### Crystals that contain zinc: minimum direct gaps

Let us work through a set of 14 crystals that contain zinc. Their minimum direct gaps were calculated with SIESTA 5.4.2 at the PBE level and are listed below. A relaxation with PBEsol provided the crystal structures for these calculations. Note the difference in kind here: the mean atomic mass comes from the formula alone, not from the calculations.

```
crystal     structure  mean atomic mass (u)  minimum direct gap (eV)
Zn2Cd2Te3S         Pm                    96                    0.218
MgZnHgTe3        Imm2                   112                    0.969
ZnCdSn2O6          R3                    51                    1.367
Mg2Zn3CdO6         R3                    38                    1.413
ZnPbSe2           R3m                   108                    1.542
MgZn2O3            R3                    34                    1.675
La2ZnSiO6      P4/mmm                    47                    1.777
Zn5Te2S3           C2                    68                    1.838
ZnAlGaO4          R3m                    32                    2.072
ZnCdGe2O6          R3                    42                    2.082
Mg2ZnSnO4        I4mm                    37                    2.265
CaZnO2           P3m1                    34                    2.529
ZnCdSi2O6          R3                    33                    3.235
Mg5ZnO6         P-3m1                    24                    3.586
```

Here the two properties run against each other: where the minimum direct gap is larger, the mean atomic mass is usually lower. A departure from this is found for Zn5Te2S3 and Mg2Zn3CdO6. Although the minimum direct gap of Zn5Te2S3 is larger (1.838 eV versus 1.413 eV), its mean atomic mass is higher (68 u versus 38 u). The minimum direct gap ranges from 0.218 eV for Zn2Cd2Te3S up to 3.586 eV for Mg5ZnO6. Among the crystals, 3 contain tellurium. Their minimum direct gap averages 1.008 eV, and that of the other crystals averages 2.140 eV.

Calculations like these do not show whether all of these crystals can be made, and some of them exist only on paper.